# Films that contain sodium: minimum direct gap, ionisation energy and electron affinity

For 18 films that contain sodium, we calculated the minimum direct gap, ionisation energy and electron affinity with HSE06@PBE as implemented in GPAW 26.7.0. Structural relaxation was carried out earlier with a separate method, PBE.

| crystal | crystal structure | film | minimum direct gap (eV) | ionisation energy (eV) | electron affinity (eV) |
|---|---|---|---|---|---|
| Na3Sb(10-10) | P6_3/mmc | 4.6 Å | 0.85 | 3.2 | 2.309 |
| Cs3RbNa2Au6Se6(010) | – | 11 Å, Na at the surface | 2.29 | 4.9 | 2.599 |
| NaS(11-20) | P6_3/mmc | 9.0 Å | 2.44 | 4.7 | 2.316 |
| NaLaSeO(11-20) | R3m | 6.0 Å | 2.64 | 4.9 | 2.224 |
| Na3AsS4(001) | P-42_1c | 14.4 Å | 2.80 | 6.7 | 3.871 |
| Na2Se(110) | – | 10 Å, Na at the surface | 2.90 | 5.3 | 2.410 |
| NaBiSeS(11-20) | R3m | 4.1 Å | 3.09 | 5.5 | 2.586 |
| NaLiAl2S4(11-20) | P3m1 | 9.6 Å | 3.40 | 6.5 | 3.147 |
| Na2HgO2(110) | I4/mmm | 7.4 Å | 3.44 | 6.1 | 2.738 |
| NaGe2N3(110) | Cmc2_1 | 15.1 Å | 3.45 | 5.5 | 2.344 |
| Na4ZrCO6(100) | C2 | 4.7 Å | 4.18 | 5.4 | 1.482 |
| Na3HF2(001) | C2/m | 6.3 Å | 5.27 | 5.6 | 0.704 |
| NaBr(001) | rock salt | 6.0 Å | 5.40 | 7.4 | 1.988 |
| K2NaCl3(11-20) | P-3m1 | 8.6 Å | 5.63 | 7.0 | 1.385 |
| KNaCl2(11-20) | R-3m | 4.3 Å | 5.82 | 7.3 | 1.441 |
| NaLiCl2(110) | – | 8 Å, Li at the surface | 5.83 | 7.9 | 2.101 |
| Na2BrF(110) | P4/mmm | 11.2 Å | 6.15 | 7.9 | 1.828 |
| Na2SO4(001) | Fddd | 6.2 Å | 6.36 | 8.4 | 2.047 |

- On the whole, the minimum direct gap and the ionisation energy rise together, with a larger minimum direct gap mostly matching a higher ionisation energy.
- Na4ZrCO6(100) and Na3AsS4(001) run against this tendency. Na4ZrCO6(100) has the larger minimum direct gap of the two (4.18 eV against 2.80 eV), yet its ionisation energy is lower (5.4 eV against 6.7 eV).
- Of all crystals listed, Na2SO4(001) has the largest minimum direct gap (6.36 eV), while Na3Sb(10-10) has the smallest minimum direct gap (0.85 eV).
- For the 3 crystals that contain chlorine, the mean minimum direct gap is 5.76 eV. The remaining crystals average 3.64 eV.